Point defects in crystals that contain oxygen compared by maximum gap near the Fermi level and maximum shift of a host atom

Here we collect calculated values of the maximum gap near the Fermi level and maximum shift of a host atom for 15 point defects in crystals that contain oxygen. Every value comes from PBEsol calculations run in the unnamed plane-wave code.

```
crystal    crystal structure                                                    defect  max. gap near the Fermi level (eV)  max. shift of a host atom (Å)
LuScSi2O7                 C2                          H interstitial, cell of 34 atoms                                 4.8                          0.628
Na2SeO4                 Fddd                               O vacancy, cell of 27 atoms                                 3.1                          0.280
Mg2TiGeO6                 R3         Ti-on-Mg antisite (site 2 of 2), cell of 40 atoms                                 3.1                          0.090
Na7Al3O8                 P-1                Na vacancy (site 7 of 7), cell of 35 atoms                                 3.1                          0.281
SrTa2O6               P4/mmm                         Sr interstitial, cell of 37 atoms                                 2.5                          0.120
NaLiNb2O6                 R3                       Nb-on-Na antisite, cell of 40 atoms                                 2.4                          0.420
MgZnO2                  P3m1                       Mg-on-Zn antisite, cell of 36 atoms                                 1.9                          0.028
Zn2BiSbO6                R-3                       Zn-on-Sb antisite, cell of 40 atoms                                 1.6                          0.235
ZrTiGe2O8               C222  O vacancy (next to 2 Ge, 2 O and 1 Ti), cell of 35 atoms                                 1.5                          0.479
ZrTiPb2O6                 Cm       O vacancy (next to 1 Ti and 1 Zr), cell of 29 atoms                                 1.4                          0.181
Ba2LaTaO6               Pmm2                 O vacancy (site 1 of 5), cell of 29 atoms                                 1.3                          0.318
ZrHfSO3                 Pmm2                         Zr interstitial, cell of 25 atoms                                 1.2                          0.551
MgV2O6                  Amm2                 O vacancy (1-fold site), cell of 35 atoms                                 1.1                          0.695
Zn2CdO3               P6_3mc       O vacancy (next to 3 Cd and 1 Zn), cell of 47 atoms                                 0.3                          0.290
ZnAg2O4             I4_1/amd                       Ag-on-Zn antisite, cell of 28 atoms                                 0.2                          0.158
```

The largest maximum shift of a host atom in the table belongs to the O vacancy in MgV2O6, at 0.695 Å, and the smallest to the Mg-on-Zn antisite in MgZnO2, at 0.028 Å. In this table there is no clear relation between the maximum shift of a host atom and the maximum gap near the Fermi level. Of the crystals in the table, 4 contain zinc. Their maximum shift of a host atom averages 0.178 Å, against 0.368 Å for the others.